Calculated mean nearest-neighbour distance, formation energy and band gap of crystals of space group C2/m that contain chlorine

This table gives calculated mean nearest-neighbour distance, formation energy and band gap for 6 crystals of space group C2/m that contain chlorine. The method is r2SCAN+D3(BJ), and the program is the unnamed code.

| crystal | mean nearest-neighbour distance (Å) | formation energy (eV/atom) | band gap (eV) |
|---|---|---|---|
| MgCdCl4 | 2.534 | -1.81 | 4.654 |
| ZnCdCl4 | 2.497 | -1.39 | 4.404 |
| CdHgCl4 | 2.649 | -1.11 | 2.844 |
| Hg3Bi2S2Cl8 | 2.586 | -0.94 | 3.396 |
| Hg3Sb2S2Cl8 | 2.505 | -0.85 | 3.096 |
| CuCl2 | 2.277 | -0.76 | 0.683 |

Crystals with a larger band gap mostly have a lower formation energy. The tendency does not hold for Hg3Bi2S2Cl8 and CdHgCl4. The band gap of Hg3Bi2S2Cl8 is larger (3.396 eV against 2.844 eV), but its formation energy is higher (-0.94 eV/atom against -1.11 eV/atom). The 3 crystals that contain cadmium have a mean band gap of 3.967 eV, the others one of 2.392 eV.